This entry collects 16 point defects in crystals that contain aluminium. For each one, the distance to the site's neighbours and change in volume per atom were calculated with PET-OMat-S, and the runs were done in UPET 0.3.1.

| crystal | crystal structure | defect | mean distance to neighbours (Å) | change in volume (%) |
|---|---|---|---|---|
| AlIr | CsCl type | 12.5% Pb | 2.74 | 6.0 |
| AlAs | zinc blende | 12.5% Sn | 2.67 | 3.6 |
| AlGa5Sb3As3 | R3 | Pb-doped, cell of 24 atoms | 2.87 | 3.2 |
| InAlN2 | P3m1 | 25% C | 2.14 | 2.1 |
| Al3Cu | P-3m1 | Cd-doped, cell of 36 atoms | 2.87 | 1.6 |
| Al5GaAs6 | Pmm2 | 10% Mg | 2.60 | 1.4 |
| Zn2Al3InO8 | Cm | Ga-doped, cell of 28 atoms | 1.94 | 1.3 |
| Al2Ga3Sb5 | R3m | Ge-doped, cell of 30 atoms | 2.73 | 0.6 |
| GaAlAs2 | P-4m2 | Ge-doped, cell of 32 atoms | 2.45 | 0.3 |
| AlNi7 | Fm-3m | Zn-doped, cell of 32 atoms | 2.50 | 0.1 |
| Al2SbAs | C222 | Ga-doped, cell of 24 atoms | 2.59 | 0.0 |
| TiAlCu2 | Heusler | Ga-doped, cell of 32 atoms | 2.62 | 0.0 |
| VAlC2 | P3m1 | 12.5% Zn, +2% biaxial strain in the (0001) plane | 2.16 | −0.2 |
| Al5CoAg2 | P-3m1 | Zn-doped, cell of 32 atoms | 2.85 | −0.3 |
| Al5Cd2 | I4/mmm | Ag-doped, cell of 35 atoms | 3.00 | −1.0 |
| AlGaIn2N4 | Cm | 25% Si | 1.80 | −1.4 |

Within this table, the distance to the site's neighbours and the change in volume per atom look unrelated. A mean distance to the site's neighbours of 1.96 Å is found for the 3 crystals that contain indium, against 2.67 Å for the remaining ones.